Results for crystals that contain tin: effective hole mass, elastic constant C13 and transverse speed of sound

Listed below are 7 crystals that contain tin together with their effective hole mass, elastic constant C13 and transverse speed of sound, as calculated with PBEsol using VASP.

| crystal | structure | hole mass (mₑ) | C13 (GPa) | transverse speed of sound (km/s) |
|---|---|---|---|---|
| Cs2Sn2O3 | R-3m | 0.197 | 3.64 | 1.89 |
| MgSn2Br6 | P-31m | 0.499 | 28.47 | 1.56 |
| SnPbSeS | R3m | 0.576 | 44.58 | 2.15 |
| Si5SnC6 | P31m | 0.667 | 60.44 | 6.27 |
| CaSnPbCl6 | P312 | 0.843 | 26.97 | 1.63 |
| Si3GeSn2N8 | R3m | 1.116 | 98.70 | 5.06 |
| SiSn3O8 | R-3 | 2.218 | 117.54 | 4.08 |

In general, a higher elastic constant C13 goes with a higher transverse speed of sound, although the trend is not strict. The trend does not hold for MgSn2Br6 and Cs2Sn2O3. Although the elastic constant C13 of MgSn2Br6 is higher, at 28.47 GPa compared with 3.64 GPa, its transverse speed of sound is lower: 1.56 km/s against 1.89 km/s. The trend also fails for SiSn3O8 relative to Si5SnC6. Although the elastic constant C13 of SiSn3O8, at 117.54 GPa, is higher than the 60.44 GPa of Si5SnC6, the transverse speed of sound of SiSn3O8 is lower, with 4.08 km/s compared with 6.27 km/s. Of the crystals in the table, 3 contain silicon. Their mean transverse speed of sound is 5.14 km/s, against 1.81 km/s for the others. The highest transverse speed of sound in the table belongs to Si5SnC6 (6.27 km/s), the lowest to MgSn2Br6 (1.56 km/s).